**Calculated distance to the site's neighbours and maximum gap near the Fermi level for point defects in crystals that contain selenium**

The table lists distance to the site's neighbours and maximum gap near the Fermi level for 9 point defects in crystals that contain selenium, calculated with PBEsol in VASP.

```
crystal,crystal structure,defect,mean distance to neighbours (Å),max. gap near the Fermi level (eV)
As2Se2S,–,"25% P, sheet",2.35,0.7
Cs2SiSe4,C2/m,"Al-doped, cell of 28 atoms",2.39,1.6
ZnSe,wurtzite,"16.7% Cu, +2% biaxial strain in the (0001) plane",2.41,1.0
ZnCd2Se3,P3m1,"Li-doped, cell of 36 atoms",2.57,0.7
Al2CdSe4,I4_1/amd,"Hg-doped, cell of 28 atoms",2.61,1.1
Zn2CdSe3,P3m1,"In-doped, cell of 24 atoms",2.66,0.6
Zn3Te2Se,Cm,8.33% Ga,2.68,0.7
CdSe,zinc blende,"In-doped, cell of 32 atoms",2.70,0.3
K4TeSe,R-3m,14.3% I,3.64,1.8
```

Here maximum gap near the Fermi level says little about distance to the site's neighbours.